### Indium-doped crystals: substitution energy, change in volume per atom and distance to the site's neighbours

For 17 indium-doped crystals, the table reports the substitution energy, change in volume per atom and distance to the site's neighbours, computed at the SevenNet-0+D3(BJ) level in SevenNet 0.13.0.

| crystal | crystal structure | defect | substitution energy (eV) | change in volume (%) | mean distance to neighbours (Å) |
|---|---|---|---|---|---|
| Al5GaAs6 | P3m1 | In-doped, cell of 36 atoms | 0.54 | 1.188 | 2.6082 |
| TiGeO4 | Cmmm | In-doped, cell of 24 atoms | 2.01 | 5.056 | 2.1344 |
| MoSeS | C2/m | In-doped, cell of 24 atoms | 3.42 | 3.405 | 2.6047 |
| SnS2 | CdI2 type | In-doped, cell of 27 atoms | 0.16 | 0.093 | 2.6326 |
| ZnCd3Se4 | P-43m | In-doped, cell of 32 atoms | 0.07 | 1.397 | 2.6389 |
| WMoS4 | P-6m2 | In-doped, cell of 24 atoms | 4.15 | 5.704 | 2.5108 |
| CdHgSeS | R3m | In-doped, −1.5% biaxial strain in the (0001) plane, cell of 28 atoms | −1.18 | 0.021 | 2.5318 |
| ZrSnS4 | P3m1 | In-doped, cell of 24 atoms | 0.18 | 0.896 | 2.6162 |
| Hf2SiGeO8 | I-4 | In-doped, cell of 24 atoms | 8.08 | 2.089 | 2.2882 |
| ScNbSi2O8 | I-4m2 | In-doped, cell of 36 atoms | 6.89 | 4.934 | 1.9712 |
| Zn5CdTe5S | P3m1 | In-doped, cell of 48 atoms | 0.00 | 0.154 | 2.7961 |
| CdCl2 | R-3m | In-doped, cell of 36 atoms | −0.16 | −0.033 | 2.5741 |
| SiGe4Sn | P3m1 | In-doped, cell of 36 atoms | 0.37 | 1.399 | 2.6034 |
| ZnCd5Se6 | R3 | In-doped, cell of 24 atoms | 0.07 | 0.237 | 2.6603 |
| SiC | I-4m2 | In-doped, −1.2% biaxial strain in the (001) plane, cell of 32 atoms | 3.76 | 2.535 | 2.1242 |
| ZrZnO3 | R3c | In-doped, cell of 40 atoms | 0.37 | 1.718 | 2.1250 |
| MgZnO2 | P-4m2 | In-doped, cell of 32 atoms | 0.74 | 2.913 | 2.1230 |

- Crystals with a larger change in volume per atom tend to have a higher substitution energy as well, although the relation is not strict.
- The tendency does not hold for In-doped TiGeO4 and In-doped Hf2SiGeO8. Although the change in volume per atom of In-doped TiGeO4 is larger (5.056 % compared with 2.089 %), its substitution energy, 2.01 eV, is lower than that of In-doped Hf2SiGeO8, 8.08 eV.
- Of the crystals listed, In-doped WMoS4 has the largest change in volume per atom (5.704 %) and In-doped CdCl2 the smallest (−0.033 %).